Calculated maximum atomic spin moments for a set of crystals of space group C2/m

Calculations with LDA in FLEUR provided the maximum atomic spin moments of the 12 crystals of space group C2/m collected in the following table. The atomic positions and cell shapes were taken from earlier relaxations carried out with PBE. The mean atomic mass given in the table is not a result of the calculations. It follows directly from the chemical formula.

| crystal | max. spin moment of an atom (μB) | mean atomic mass (u) |
|---|---|---|
| CrGa4 | 2.23 | 66.2 |
| Co3Ru | 1.03 | 69.5 |
| Mn3CrTe4 | 3.85 | 90.9 |
| TiWSn6 | 0.00 | 118.0 |
| Co2NiPdPt2 | 1.88 | 112.2 |
| CaMnO2 | 4.32 | 31.8 |
| Co2Ir | 1.51 | 103.4 |
| Ni12Pd2Pt | 0.70 | 74.1 |
| HfV3O8 | 0.90 | 38.3 |
| Fe2Pt | 2.69 | 102.3 |
| Sr2HfRuO6 | 1.20 | 55.1 |
| MnCo | 1.85 | 56.9 |

The maximum atomic spin moment ranges from 0.00 μB for TiWSn6 to 4.32 μB for CaMnO2. No evident connection between the maximum atomic spin moment and the mean atomic mass can be discerned in these data. On average, the maximum atomic spin moment is 3.34 μB for the 3 crystals that contain manganese and 1.35 μB for the others. Co2NiPdPt2 and MnCo have nearly the same maximum atomic spin moment, 1.88 μB and 1.85 μB, yet their mean atomic masses differ clearly, at 112.2 u and 56.9 u.